The band gaps of 11 crystals that contain cadmium were determined by LDA (VWN) calculations in FLEUR and are presented below. Prior to these calculations, all structures had been relaxed using PBE+D3(BJ). The mean atomic mass requires no calculation and is obtained from the chemical formula.

```
crystal            mean atomic mass (u)  band gap (eV)
CdSe (P3_221)                      95.7           0.32
CdSe (P4/nmm)                      95.7           0.62
CaCdBr4 (P2/m)                     78.7           2.73
CdI2 (P6_3mc)                     122.1           1.97
CdPtSb3 (I4mm)                    134.6           0.00
CdSe (wurtzite)                    95.7           0.35
ZnCdAsCl (P3m1)                    72.0           0.00
CdSe (rock salt)                   95.7           0.00
CdS (zinc blende)                  72.2           0.83
CdSe (NiAs type)                   95.7           0.00
Cd2PCl (P3m1)                      72.8           0.00
```

Within this table, no clear relation between the mean atomic mass and the band gap is apparent.